# Calculated values of volumes per atom: crystals of space group I4mm that contain antimony

This entry collects volumes per atom for 14 crystals of space group I4mm that contain antimony. The values come from PBE calculations carried out in VASP 6.6.1. No calculation is needed for the mean atomic mass, which is determined by the formula.

```
crystal       volume per atom (Å³)  mean atomic mass (u)
Ba4BiSb                      45.41                   147
Cs5Sr2BiSb2                  51.04                   129
Ga4Bi3Sb                     27.11                   128
In4Bi3Sb                     30.72                   151
GaInSbN3                     13.59                    58
Pt6SbAs                      16.79                   171
SrPd2SbAs                    22.36                    99
AlWSb                        17.41                   111
Pt6BiSb                      17.78                   188
TaSbO5                       18.93                    55
SnSb                         31.07                   120
La4BiSb                      33.66                   148
Ba2Pd4SbAsP2                 22.93                    96
Cs5Sr2Bi2Sb                  52.04                   138
```

In terms of volume per atom, Cs5Sr2Bi2Sb comes top with 52.04 Å³ and GaInSbN3 bottom with 13.59 Å³. The mean atomic mass shows no obvious dependence on the volume per atom across the table. Crystals that contain strontium, of which there are 3, have a mean volume per atom of 41.81 Å³. The rest average 25.04 Å³.